Crystals with the antifluorite structure, minimum optical phonon frequency and lattice parameter a

The table holds the minimum optical phonon frequency and lattice parameter a of 6 crystals with the antifluorite structure. All values are my own calculations with TPSS, run in VASP 6.6.1.

```
crystal  min. optical phonon at Γ (cm⁻¹)  a (Å)
Al2Pt                             234.06   5.92
Mg2Sn                             187.38   6.78
Mg2Ge                             208.47   6.38
Hg2Sn                              58.46   6.99
Al2Pd                             240.66   5.91
Mg2Si                             257.02   6.36
```

Crystals with a larger lattice parameter a mostly have a lower minimum optical phonon frequency, though not without exceptions. An exception I find is Mg2Si, whose lattice parameter a (6.36 Å) is larger than that of Al2Pt (5.92 Å) while its minimum optical phonon frequency (257.02 cm⁻¹) is higher than that of Al2Pt (234.06 cm⁻¹). In this set the lattice parameter a is smallest for Al2Pd (5.91 Å) and largest for Hg2Sn (6.99 Å).